Below are the elastic constant C33 and basal-plane Drude plasma energy of 6 crystals of two elements. Each value was computed with PBE in VASP.

```
crystal,structure,C33 (GPa),basal-plane Drude plasma energy (eV)
ZrN,NiAs type,512,3.511
Ta2Ag,CdI2 type,392,4.166
HfB2,P6/mmm,454,4.784
PtPb,NiAs type,200,6.904
MgB2,P6/mmm,259,7.173
AgPt,P4/mmm,190,7.448
```

Crystals with a higher elastic constant C33 tend to have a lower basal-plane Drude plasma energy. Compare HfB2 (elastic constant C33 454 GPa, basal-plane Drude plasma energy 4.784 eV) with Ta2Ag (elastic constant C33 392 GPa, basal-plane Drude plasma energy 4.166 eV). The elastic constant C33 is higher for HfB2, but the basal-plane Drude plasma energy is higher, contrary to the tendency. The basal-plane Drude plasma energy is highest for AgPt (7.448 eV) and lowest for ZrN (3.511 eV).